I used VASP with PBE to calculate the density and volume per atom for 8 crystals of two elements. The table gives the values I obtained. The mean atomic mass in the table is not a result of my calculations. It follows directly from the formula of each crystal.

| crystal | density (g/cm³) | mean atomic mass (u) | volume per atom (Å³) |
|---|---|---|---|
| Li3B4 (I4/mmm) | 1.487 | 9.2 | 10.2 |
| Ge2N (cubic Laves) | 5.254 | 53.1 | 16.8 |
| Si6Ge (I4/mmm) | 3.274 | 34.4 | 17.5 |
| LiCl (Immm) | 1.894 | 21.2 | 18.6 |
| Li2Sn (antifluorite) | 3.172 | 44.2 | 23.1 |
| Si5Ge2 (P-62m) | 2.839 | 40.8 | 23.9 |
| Pr4Hg (P6/mmm) | 5.125 | 152.8 | 49.5 |
| Cs3In (I4/mmm) | 3.300 | 128.4 | 64.6 |

Crystals with a higher density mostly have a higher mean atomic mass as well, though this is a tendency and not a strict rule. For Ge2N and Pr4Hg, the relation is reversed. The density of Ge2N is higher (5.254 g/cm³ against 5.125 g/cm³), but its mean atomic mass is lower (53.1 u against 152.8 u). To get the density, I divided the mean atomic mass in u by the volume per atom in Å³ and multiplied the result by 1.6605, which gives g/cm³. The density is almost equal for Si6Ge (3.274 g/cm³) and Cs3In (3.300 g/cm³). Their mean atomic mass, however, differs clearly: 34.4 u for Si6Ge and 128.4 u for Cs3In.